### Computed maximum gap near the Fermi level, distance to the site's neighbours and change in volume per atom for a set of point defects in crystals that contain aluminium

Using GPAW at the PBEsol level, we have calculated the maximum gap near the Fermi level, distance to the site's neighbours and change in volume per atom of 13 point defects in crystals that contain aluminium. The results are collected in the table below.

| crystal | crystal structure | defect | max. gap near the Fermi level (eV) | mean distance to neighbours (Å) | change in volume (%) |
|---|---|---|---|---|---|
| Al2GaAs3 | P3m1 | Si-doped, cell of 24 atoms | 1.0 | 2.4245 | -0.092 |
| Al4AsP3 | R3m | S-doped, cell of 32 atoms | 1.3 | 2.4409 | -1.234 |
| GaAl3As4 | P-43m | Be-doped, cell of 32 atoms | 1.3 | 2.2787 | -1.789 |
| AlAs | wurtzite | Ge-doped, cell of 36 atoms | 0.8 | 2.5178 | 0.420 |
| Al2AsP | R3m | Bi-doped, cell of 52 atoms | 1.1 | 2.6393 | 1.233 |
| AlGa5As6 | P3m1 | Si-doped, cell of 36 atoms | 0.2 | 2.3980 | 0.146 |
| Al2SbP | P-4m2 | Zn-doped, cell of 32 atoms | 0.3 | 2.4962 | -0.507 |
| AlCuGeSe4 | I-4 | Zn-doped, cell of 35 atoms | 0.9 | 2.4409 | -0.535 |
| GaAlAs2 | Cm | Se-doped, cell of 32 atoms | 0.9 | 2.5542 | 0.709 |
| AlInAsP | P3m1 | 25% Se, +1% biaxial strain in the (0001) plane | 0.9 | 2.6316 | 0.375 |
| AlGa2As3 | P3m1 | Se-doped, cell of 24 atoms | 0.6 | 2.5634 | 1.127 |
| Al5AsP4 | I-4m2 | Ge-doped, cell of 30 atoms | 1.1 | 2.4485 | 1.116 |
| Ga3AlAs4 | Amm2 | 12.5% Ge | 0.4 | 2.4385 | 0.296 |

No clear relationship between the maximum gap near the Fermi level and the change in volume per atom emerges from this table.